Listed below are 7 crystals that contain indium with their density, formation energy, volume per atom and minimum direct gap, all calculated with PBE using Quantum ESPRESSO.

| crystal | density (g/cm³) | formation energy (eV/atom) | volume per atom (Å³) | minimum direct gap (eV) |
|---|---|---|---|---|
| Sc2GaInO6 (P-3m1) | 4.91 | -2.46 | 12.534 | 2.07 |
| ScZnInO4 (R3m) | 5.28 | -2.17 | 12.992 | 1.77 |
| NaInW2O8 (I-4) | 7.03 | -1.97 | 12.463 | 2.08 |
| Sc2GaInN4 (I-4m2) | 5.94 | -0.80 | 11.551 | 1.66 |
| AlGa3InP5 (Imm2) | 3.83 | -0.42 | 21.944 | 1.40 |
| Ga3InAsP3 (Amm2) | 4.46 | -0.35 | 22.887 | 0.69 |
| GaInAsP (Pmc2_1) | 4.84 | -0.29 | 24.918 | 0.31 |

Crystals with a larger volume per atom tend to have a smaller minimum direct gap. Compared with Sc2GaInN4, Sc2GaInO6 goes against the tendency. Its volume per atom is larger (12.534 Å³ against 11.551 Å³), but its minimum direct gap is larger (2.07 eV against 1.66 eV). The values of volume per atom span from 24.918 Å³ for GaInAsP down to 11.551 Å³ for Sc2GaInN4. Averaged over the 3 crystals that contain phosphorus, the volume per atom is 23.250 Å³. The remaining crystals average 12.385 Å³.